### The surface energy, density of states near the Fermi level and mean nearest-neighbour distance of films that contain titanium

Each row of the table is one of 13 films that contain titanium, with its surface energy, density of states near the Fermi level and mean nearest-neighbour distance as obtained from PBE calculations in GPAW 26.7.0.

```
crystal          crystal structure   film  surface energy (J/m²)  DOS within 0.2 eV of the Fermi level (states/eV per atom)  mean nearest-neighbour distance (Å)
TiAl(110)                   P4/mmm  8.0 Å                   1.65                                                       1.11                               2.7870
TiSnAs2Te2(100)               Imm2  5.5 Å                   0.28                                                       0.58                               2.7071
ZrTiGe2(010)                  Amm2  5.8 Å                   1.52                                                       0.88                               2.6931
Ti2Pd(110)                  I4/mmm  8.8 Å                   1.92                                                       1.40                               2.6919
TiGe2(001)                    Fddd  4.4 Å                   1.30                                                       0.62                               2.5992
TiAl4Cu(010)                  Amm2  3.9 Å                   1.46                                                       0.74                               2.5954
TiMoSi2Ge2(110)               F222  6.3 Å                   1.87                                                       0.65                               2.5145
TiAlAgRu(110)                F-43m  4.4 Å                   1.40                                                       0.89                               2.5135
TiSi2(001)                    Cmcm  5.4 Å                   1.69                                                       0.51                               2.4917
Ti2SiC(100)                 Pmn2_1  6.0 Å                   1.96                                                       0.41                               2.1080
TiWN2(10-10)                 P-3m1  4.9 Å                   1.87                                                       0.51                               2.0510
TiNbC2(10-10)                 R-3m  5.4 Å                   3.63                                                       0.63                               2.0194
TiVC2(10-10)                  R-3m  5.2 Å                   3.65                                                       0.60                               1.9388
```

Across most of the table, the crystals with a larger mean nearest-neighbour distance are the ones with a lower surface energy. This does not hold for TiAl(110) and TiGe2(001). Although TiAl(110) has the larger mean nearest-neighbour distance of the two (2.7870 Å against 2.5992 Å), its surface energy is higher, at 1.65 J/m² against 1.30 J/m². Looking at the mean nearest-neighbour distance column, TiAl(110) comes out on top with 2.7870 Å and TiVC2(10-10) at the bottom with 1.9388 Å. The crystals TiWN2(10-10) and TiNbC2(10-10) have nearly the same mean nearest-neighbour distance, 2.0510 Å and 2.0194 Å, but clearly different values of the surface energy, 1.87 J/m² and 3.63 J/m².